Computed maximum zone-centre phonon frequency without LO shift and mean nearest-neighbour distance for a set of crystals of three elements

For each of the 18 crystals of three elements below, the maximum zone-centre phonon frequency without LO shift and mean nearest-neighbour distance were calculated with SevenNet-l3i5, using SevenNet.

```
crystal            max. phonon at Γ, no LO shift (cm⁻¹)  mean nearest-neighbour distance (Å)
TiMnO4 (Cmmm)                                       755                                 1.94
ZrNbN2 (P-6m2)                                      725                                 2.24
TaNb3O8 (Cmmm)                                      606                                 2.02
Zr7NbC4 (R3m)                                       601                                 2.25
Sc3TiO6 (P-62m)                                     600                                 1.97
ZrNbO4 (P2_12_12)                                   584                                 2.04
TiMoN (I4_1md)                                      572                                 2.07
LaAgO3 (R-3c)                                       484                                 2.20
Mg3Al2S6 (R3)                                       418                                 2.31
Al3As2P (Imm2)                                      406                                 2.41
AuPtSi2 (P2_1/m)                                    377                                 2.42
VAlGe (Fdd2)                                        350                                 2.62
MgZn3Se4 (R-3m)                                     241                                 2.69
MgAu4Ge (P-6m2)                                     237                                 2.73
CoNiPt (Imm2)                                       228                                 2.57
Ga2In3As5 (C2)                                      218                                 2.55
La2CdCu2 (Cmmm)                                     165                                 2.85
AgAuSn2 (P3m1)                                      133                                 2.86
```

There is a broad tendency for the mean nearest-neighbour distance to fall as the maximum zone-centre phonon frequency without LO shift rises, with some exceptions. The tendency does not hold for ZrNbN2 and Sc3TiO6. Although ZrNbN2 has a higher maximum zone-centre phonon frequency without LO shift (725 cm⁻¹, against 600 cm⁻¹ for Sc3TiO6), its mean nearest-neighbour distance of 2.24 Å is larger than the 1.97 Å of Sc3TiO6. Likewise, Zr7NbC4 has a higher maximum zone-centre phonon frequency without LO shift than TiMoN (601 cm⁻¹ and 572 cm⁻¹ respectively), although its mean nearest-neighbour distance, 2.25 Å, is larger than the 2.07 Å found for TiMoN. Of the crystals listed, TiMnO4 has the highest maximum zone-centre phonon frequency without LO shift (755 cm⁻¹) and AgAuSn2 the lowest (133 cm⁻¹).